The table lists the maximum atomic spin moment and defect formation energy of 8 point defects in crystals that contain oxygen, calculated with r2SCAN in the unnamed code.

```
crystal     crystal structure                                      defect  max. spin moment of an atom (μB)  defect formation energy (eV)
Ba3FeBi2O9              P-3m1  O vacancy (next to 1 Fe), cell of 29 atoms                              3.74                         1.478
LaOF                     R-3m           Cu interstitial, cell of 25 atoms                              0.22                         4.427
MgZnO2                   C2/m  Zn vacancy (site 1 of 2), cell of 23 atoms                              0.23                         4.967
MnAl2O4                spinel                Mn vacancy, cell of 27 atoms                              3.69                         5.423
Ba2LaTaO6                 R-3           Ta interstitial, cell of 31 atoms                              0.18                         6.041
Zn3TeO6                    R3  Zn vacancy (site 3 of 3), cell of 39 atoms                              0.15                         6.101
MnHgO3       cubic perovskite         Hg-on-Mn antisite, cell of 40 atoms                              2.42                         9.228
Si3SnO8                  Immm  Si vacancy (site 1 of 2), cell of 47 atoms                              0.40                        13.761
```

The defect formation energy ranges from 1.478 eV for the O vacancy in Ba3FeBi2O9 to 13.761 eV for the Si vacancy in Si3SnO8. No clear trend links the maximum atomic spin moment to the defect formation energy among these crystals.